# Calculated minimum direct gaps for crystals that contain copper

Listed are 6 crystals that contain copper with their minimum direct gaps, as calculated in GPAW 26.7.0 with PBE+D3(BJ). The mean atomic mass needed no calculation beyond the formula.

```
crystal         mean atomic mass (u)  minimum direct gap (eV)
CuBiAsCl (R3m)                  95.7                     0.68
GaCuBr4 (P2/m)                  75.5                     0.38
AlCuBr4 (C2/m)                  68.4                     1.30
InCuCl4 (R-3m)                  53.4                     0.73
LuCuH2F2 (R3m)                  46.4                     1.86
AlCuCl4 (Cmmm)                  38.7                     1.26
```

The largest minimum direct gap was found for LuCuH2F2, at 1.86 eV. The smallest minimum direct gap was that of GaCuBr4, at 0.38 eV. A tendency showed between mean atomic mass and minimum direct gap: as one rose, the other mostly fell. CuBiAsCl and GaCuBr4 did not fit the tendency. CuBiAsCl had the higher mean atomic mass, 95.7 u against 75.5 u, and still the larger minimum direct gap, 0.68 eV against 0.38 eV.